For 13 point defects in crystals that contain zinc, the table gives the substitution energy and distance to the site's neighbours as obtained from r2SCAN calculations carried out with VASP.

```
crystal,crystal structure,defect,substitution energy (eV),mean distance to neighbours (Å)
MgZn2O3,P3m1,"N-doped, cell of 24 atoms",5.9,2.00
ZnCdO2,P3m1,"N-doped, cell of 32 atoms",4.7,1.98
Zn3Al2S6,R3,"N-doped, cell of 33 atoms",2.8,1.94
Mg3ZnGe2O8,R-3m,"In-doped, cell of 28 atoms",2.8,2.03
MgZnSe2,P3m1,"P-doped, cell of 36 atoms",2.6,2.39
ZnSnP2,I-42d,"Ag-doped, cell of 32 atoms",1.7,2.45
Mg2Zn3O5,R3m,"Li-doped, cell of 30 atoms",0.9,2.00
BaZn2As2,I4/mmm,"Te-doped, cell of 25 atoms",0.5,2.81
ZnS,zinc blende,"Se-doped, cell of 32 atoms",0.3,2.43
Cu2ZnSnSe4,I-4,"Ge-doped, cell of 32 atoms",0.3,2.43
BaZnSbF,P4/nmm,"In-doped, cell of 32 atoms",0.3,2.86
ZnSiAs2,I-42d,"Ge-doped, cell of 32 atoms",0.2,2.43
ZnCd3Se2S2,P3m1,"Mg-doped, cell of 32 atoms",-1.6,2.55
```

The largest distance to the site's neighbours in the table belongs to In-doped BaZnSbF (2.86 Å), the smallest to N-doped Zn3Al2S6 (1.94 Å). On the whole, the distance to the site's neighbours is smaller where the substitution energy is higher. Te-doped BaZn2As2 and Ge-doped ZnSiAs2 show that the rule can fail. The substitution energy is higher for Te-doped BaZn2As2 (0.5 eV) than for Ge-doped ZnSiAs2 (0.2 eV), whereas the distance to the site's neighbours is larger for Te-doped BaZn2As2 (2.81 Å) than for Ge-doped ZnSiAs2 (2.43 Å). The mean distance to the site's neighbours is 2.00 Å for the 4 crystals that contain oxygen and 2.48 Å for all other crystals in the table. The defects considered here are neutral, and their energies refer to atoms exchanged with the pure elements.